# Calculated change in volume per atom, distance to the site's neighbours and substitution energy for point defects in crystals that contain zirconium

For 11 point defects in crystals that contain zirconium, the change in volume per atom, distance to the site's neighbours and substitution energy given below were calculated with PET-MAD-S 1.6 using UPET.

```
crystal    crystal structure                                                                defect  change in volume (%)  mean distance to neighbours (Å)  substitution energy (eV)
ZrMo2               I4_1/amd   Hf-doped, −0.8% biaxial strain in the (001) plane, cell of 24 atoms                 -0.29                            3.156                    -0.099
ZrHfC                 Pmn2_1                                            Ta-doped, cell of 24 atoms                 -1.43                            2.197                     0.068
ZrVN2                  P-3m1  Ta-doped, −4.5% biaxial strain in the (0001) plane, cell of 36 atoms                 -0.22                            2.244                     0.082
ZrPt3Si4                  Pm     Ta-doped, −3% biaxial strain in the (001) plane, cell of 32 atoms                 -0.66                            2.726                     0.363
ZrHf                 WC type                                            Ta-doped, cell of 36 atoms                 -0.71                            3.149                     0.557
Zr3TaC4                Pm-3m                                            Nb-doped, cell of 32 atoms                 -1.08                            2.273                     0.660
LiZrSiP               P4/nmm                                            Zn-doped, cell of 32 atoms                 -0.15                            2.514                     0.779
ZrRuP                   Pnma                                            As-doped, cell of 24 atoms                  0.80                            2.663                     0.792
Zr3NbN4                 Cmmm                                             S-doped, cell of 32 atoms                  2.86                            2.488                     1.987
Y4ZrHfO10               Amm2                                            Ca-doped, cell of 32 atoms                  0.14                            2.335                     3.505
ZrHfTi2N4             I4/mmm                                            Pb-doped, cell of 32 atoms                  2.82                            2.350                     8.134
```

Crystals with a larger change in volume per atom mostly have a higher substitution energy as well. For Hf-doped ZrMo2 and Nb-doped Zr3TaC4, the change in volume per atom is -0.29 % and -1.08 %, and the substitution energy is -0.099 eV and 0.660 eV. Here the crystal with the larger change in volume per atom has the lower substitution energy, against the tendency.

Another exception is Ta-doped ZrVN2 compared with Ta-doped ZrHf. Although Ta-doped ZrVN2 has the larger change in volume per atom, -0.22 % against -0.71 % for Ta-doped ZrHf, it has a lower substitution energy: 0.082 eV against 0.557 eV. S-doped Zr3NbN4 and Pb-doped ZrHfTi2N4 show that a similar change in volume per atom need not mean a similar substitution energy. The changes in volume per atom are 2.86 % and 2.82 %, the substitution energies 1.987 eV and 8.134 eV.